Calculations with PBEsol in VASP gave the shear modulus, Poisson's ratio, bulk modulus and electronic permittivity of 9 crystals that contain oxygen, which are listed in the table.

| crystal | structure | shear modulus (GPa) | Poisson's ratio | bulk modulus (GPa) | electronic relative permittivity |
|---|---|---|---|---|---|
| HfSnO3 | cubic perovskite | 87.4 | 0.29 | 181.9 | 7.56 |
| PbSb2O6 | P-31m | 45.9 | 0.30 | 102.3 | 4.51 |
| MgZnO2 | Cm | 42.8 | 0.36 | 132.6 | 3.77 |
| LuScAlInO6 | R3 | 75.9 | 0.31 | 175.8 | 4.38 |
| SiSnC2O8 | Imm2 | 35.7 | 0.34 | 98.4 | 3.15 |
| AlGaCu2O4 | P-3m1 | 70.6 | 0.32 | 174.1 | 5.79 |
| Y4HfTi3O14 | R-3m | 104.0 | 0.27 | 194.7 | 5.60 |
| BaCaC2O6 | R-3m | 20.6 | 0.36 | 65.4 | 2.85 |
| KYO2 | R-3m | 54.0 | 0.24 | 88.0 | 3.63 |

The highest electronic permittivity in the table belonged to HfSnO3 (7.56), the lowest to BaCaC2O6 (2.85). Where the electronic permittivity was higher, the bulk modulus was mostly higher too. Not every pair followed it. HfSnO3 had a higher electronic permittivity than Y4HfTi3O14 (7.56 against 5.60), but a bulk modulus of 181.9 GPa, which was lower than the 194.7 GPa of Y4HfTi3O14.